The following table reports the maximum zone-centre phonon frequency without LO shift and Grüneisen parameter of 8 crystals that contain sulfur. All values were computed at the PET-OMAD-S level with UPET 0.3.1.

```
crystal         max. phonon at Γ, no LO shift (cm⁻¹)  Grüneisen parameter at 300 K
Al2S3 (Cc)                                     496.2                         0.777
HfTeS (F-43m)                                  303.0                         0.939
CdSO4 (I-4)                                   1067.7                        -0.279
NiAsS (P2_13)                                  325.1                         1.401
CuInS2 (I-42d)                                 313.4                         0.653
NaTiS2 (R-3m)                                  384.8                         1.382
IrSbS (P2_13)                                  356.4                         1.411
Zn3CdS4 (Cm)                                   328.3                         0.684
```

The largest Grüneisen parameter in the table is that of IrSbS, at 1.411, whereas CdSO4, at -0.279, has the smallest. The Grüneisen parameter and the maximum zone-centre phonon frequency without LO shift appear to be unrelated in this table.